Minimum direct gap, formation energy and volume per atom of crystals of space group Cmcm that contain oxygen

The 9 crystals of space group Cmcm that contain oxygen in the table are listed with their minimum direct gap, formation energy and volume per atom. These were obtained from calculations with PBE in VASP. Mean atomic masses are obtained from the formulas, independently of any calculation.

<table>
<tr><th>crystal</th><th>mean atomic mass (u)</th><th>minimum direct gap (eV)</th><th>formation energy (eV/atom)</th><th>volume per atom (Å³)</th></tr>
<tr><td>Y2HfO5</td><td>54.5</td><td>4.455</td><td>-3.599</td><td>15.67</td></tr>
<tr><td>Y3TaO7</td><td>50.9</td><td>3.594</td><td>-3.436</td><td>13.42</td></tr>
<tr><td>Y2TiO5</td><td>38.2</td><td>3.252</td><td>-3.388</td><td>14.78</td></tr>
<tr><td>LaY2NbO7</td><td>47.4</td><td>3.071</td><td>-3.384</td><td>13.86</td></tr>
<tr><td>LiNbO3</td><td>29.6</td><td>3.400</td><td>-2.513</td><td>14.31</td></tr>
<tr><td>WMoO6</td><td>47.0</td><td>0.332</td><td>-2.052</td><td>14.45</td></tr>
<tr><td>SrZnTeO</td><td>74.1</td><td>1.353</td><td>-1.502</td><td>22.51</td></tr>
<tr><td>SrCdTeO</td><td>85.9</td><td>0.295</td><td>-1.287</td><td>25.17</td></tr>
<tr><td>SrHgTeO</td><td>108.0</td><td>0.157</td><td>-1.061</td><td>29.36</td></tr>
</table>

The minimum direct gap ranges from 0.157 eV for SrHgTeO to 4.455 eV for Y2HfO5. Crystals with a higher formation energy mostly have a smaller minimum direct gap. An exception: LiNbO3, with a higher formation energy than Y2TiO5 (-2.513 eV/atom against -3.388 eV/atom), has a minimum direct gap of 3.400 eV, which is larger than the 3.252 eV of Y2TiO5. For the 4 crystals that contain yttrium, the minimum direct gap averages 3.593 eV, compared with 1.107 eV for all others.